# Table of defect formation energy, maximum shift of a host atom and outward shift of the neighbours for point defects in crystals that contain sulfur

This table covers 17 point defects in crystals that contain sulfur. Their defect formation energy, maximum shift of a host atom and outward shift of the neighbours were obtained from calculations with SevenNet-0+D3(BJ) in SevenNet.

| crystal | crystal structure | defect | defect formation energy (eV) | max. shift of a host atom (Å) | mean outward shift of neighbours (Å) |
|---|---|---|---|---|---|
| Zr3HfSe6S2 | Pm | Se vacancy (site 1 of 6), cell of 23 atoms | 2.861 | 0.16 | 0.088 |
| SnS2 | CdI2 type | Sn vacancy, cell of 26 atoms | 4.080 | 0.77 | 0.071 |
| W4Se3S5 | Cm | Se-on-S antisite (site 5 of 5), cell of 24 atoms | 0.563 | 0.07 | 0.059 |
| Mo4Se3S5 | P3m1 | S-on-Mo antisite (site 4 of 4), cell of 36 atoms | 4.479 | 0.07 | 0.050 |
| NaBiS2 | R-3m | Na vacancy, cell of 27 atoms | 2.597 | 0.05 | 0.045 |
| Ga2SeS | P3m1 | Se-on-S antisite (site 2 of 4), cell of 48 atoms | 0.250 | 0.05 | 0.043 |
| Mo4Te2SeS5 | P3m1 | Se-on-S antisite (site 5 of 5), cell of 36 atoms | 0.394 | 0.04 | 0.037 |
| WMoTeS3 | P3m1 | Te vacancy, cell of 23 atoms | 1.476 | 0.09 | -0.020 |
| SnSeS | P6_3mc | S-on-Sn antisite, cell of 24 atoms | 2.166 | 0.15 | -0.022 |
| GeSnSe3S | P3m1 | Sn vacancy, cell of 23 atoms | 2.528 | 1.14 | -0.027 |
| Ga2In2SeS3 | P3m1 | S-on-Se antisite, +1.5% biaxial strain in the (0001) plane, cell of 32 atoms | -0.314 | 0.04 | -0.033 |
| In2SeS | P-3m1 | S-on-Se antisite, −1.5% biaxial strain in the (0001) plane, cell of 32 atoms | -0.263 | 0.04 | -0.035 |
| Sn2Se3S | P3m1 | S-on-Sn antisite (next to 6 Se), cell of 24 atoms | 2.106 | 0.15 | -0.041 |
| Mo4SeS7 | P3m1 | Mo vacancy (site 1 of 4), cell of 47 atoms | 5.920 | 0.06 | -0.041 |
| HfS2 | CdI2 type | Hf vacancy, cell of 26 atoms | 1.947 | 0.82 | -0.064 |
| TiSnS4 | P-3m1 | S-on-Sn antisite, cell of 24 atoms | 2.587 | 0.12 | -0.114 |
| BiSCl | Pnma | S-on-Cl antisite, cell of 24 atoms | 1.578 | 0.18 | -0.175 |

The Se vacancy in Zr3HfSe6S2 shows the largest outward shift of the neighbours in the table (0.088 Å), while the S-on-Cl antisite in BiSCl shows the smallest outward shift of the neighbours (-0.175 Å). The table shows no clear relation between the outward shift of the neighbours and the defect formation energy.

The defects considered carry no charge, and the reference for their energies is exchange of atoms with the pure elements.